Calculations with r2SCAN in the unnamed plane-wave code provided the volume per atom, minimum direct gap and density of the 10 crystals of space group C2/m that contain oxygen collected in the following table. Unlike the other quantities, the mean atomic mass is determined by the formula alone and was not calculated.

```
crystal    mean atomic mass (u)  volume per atom (Å³)  minimum direct gap (eV)  density (g/cm³)
Li2CO3                     12.3                 8.881                    5.494            2.303
Al2O3                      20.4                 9.364                    5.856            3.616
SiGeO4                     27.5                 9.425                    5.360            4.837
Na2GaCoO4                  29.8                 9.741                    2.034            5.085
Y2ScCu3O6                  42.5                14.405                    2.772            4.893
Cd2As2O7                   44.2                13.759                    2.983            5.340
Zn3SnO4                    47.4                11.860                    1.492            6.631
Ba2Sn3O8                   58.4                16.214                    3.375            5.978
SrW2O6                     61.3                14.012                    1.681            7.259
NaAu7O4                   122.1                17.860                    0.916           11.357
```

The minimum direct gap ranges from 0.916 eV for NaAu7O4 to 5.856 eV for Al2O3. As a rule, though with some deviations, the crystals whose density is higher are those whose minimum direct gap is smaller. Ba2Sn3O8 and Na2GaCoO4 do not follow the tendency. The density is 5.978 g/cm³ for Ba2Sn3O8 and 5.085 g/cm³ for Na2GaCoO4, so higher for Ba2Sn3O8, while the minimum direct gap of Ba2Sn3O8 (3.375 eV) is larger than that of Na2GaCoO4 (2.034 eV). SiGeO4 and Y2ScCu3O6 have nearly the same density, 4.837 g/cm³ and 4.893 g/cm³, yet their minimum direct gaps differ clearly, at 5.360 eV and 2.772 eV.